## Computed mean nearest-neighbour distance and band gap: films that contain tin

Below are mean nearest-neighbour distance and band gap of 8 films that contain tin, all computed with r2SCAN using VASP.

| crystal | crystal structure | film | mean nearest-neighbour distance (Å) | band gap (eV) |
|---|---|---|---|---|
| ZnSnAs2(110) | I-42d | 10.3 Å | 2.491 | 0.56 |
| Sn2TeSe(11-20) | R-3m | 6.5 Å | 2.945 | 0.00 |
| Sn4PbSe5(100) | I4/mmm | 6.3 Å | 2.809 | 0.00 |
| CdSnAs2(110) | I-42d | 8.7 Å | 2.603 | 0.87 |
| SnO2(110) | rutile | 10.1 Å | 2.023 | 1.25 |
| BaSnS2(010) | P2_1/c | 6.0 Å | 2.679 | 2.48 |
| Si2GeSnC2(010) | Cm | 5.1 Å | 1.977 | 0.00 |
| SnSeS(110) | Imma | 5.3 Å | 2.521 | 1.27 |

Of all entries, Sn2TeSe(11-20) has the largest mean nearest-neighbour distance, at 2.945 Å, and Si2GeSnC2(010) the smallest, at 1.977 Å. Sorting by the band gap gives no clear trend in the mean nearest-neighbour distance. With almost equal band gaps of 1.25 eV and 1.27 eV, SnO2(110) and SnSeS(110) still differ clearly in mean nearest-neighbour distance: 2.023 Å against 2.521 Å.